Calculations with r2SCAN+rVV10 in the unnamed code supply the change in volume per atom, density of states near the Fermi level and substitution energy of 14 molybdenum-doped crystals, which the following table sets side by side.

| crystal | crystal structure | defect | change in volume (%) | DOS within 0.4 eV of the Fermi level (states/eV per atom) | substitution energy (eV) |
|---|---|---|---|---|---|
| SnO | P4/nmm | Mo-doped, cell of 32 atoms | -1.622 | 0.08 | 2.0 |
| Ta2Nb2C3 | R3m | Mo-doped, cell of 28 atoms | -0.704 | 0.35 | 0.9 |
| Nb2Ni | I4/mcm | Mo-doped, cell of 24 atoms | -0.694 | 0.98 | 0.4 |
| TiSe2 | CdI2 type | Mo-doped, cell of 27 atoms | -0.256 | 0.29 | 2.6 |
| Rh3W | P6_3/mmc | Mo-doped, cell of 24 atoms | -0.049 | 0.69 | 0.1 |
| W2C | P-31m | Mo-doped, cell of 27 atoms | -0.005 | 0.53 | -0.2 |
| Rh | fcc | Mo-doped, cell of 27 atoms | 0.398 | 1.18 | -1.3 |
| CrRh3 | Cu3Au type | Mo-doped, cell of 32 atoms | 0.521 | 0.96 | -0.4 |
| CrIr3 | Cu3Au type | Mo-doped, cell of 32 atoms | 0.686 | 0.68 | -0.3 |
| AlRu | CsCl type | Mo-doped, cell of 32 atoms | 1.167 | 0.60 | 1.2 |
| RuO2 | P4_2/mnm | Mo-doped, cell of 24 atoms | 1.282 | 0.61 | -2.6 |
| TiCr2 | cubic Laves | Mo-doped, cell of 24 atoms | 1.665 | 0.61 | 0.1 |
| Cr23C6 | Fm-3m | Mo-doped, cell of 29 atoms | 1.767 | 0.77 | 0.6 |
| VO2 | P4_2/mnm | Mo-doped, cell of 24 atoms | 2.785 | 0.38 | 1.4 |

We find no obvious pattern linking the substitution energy to the change in volume per atom across the table.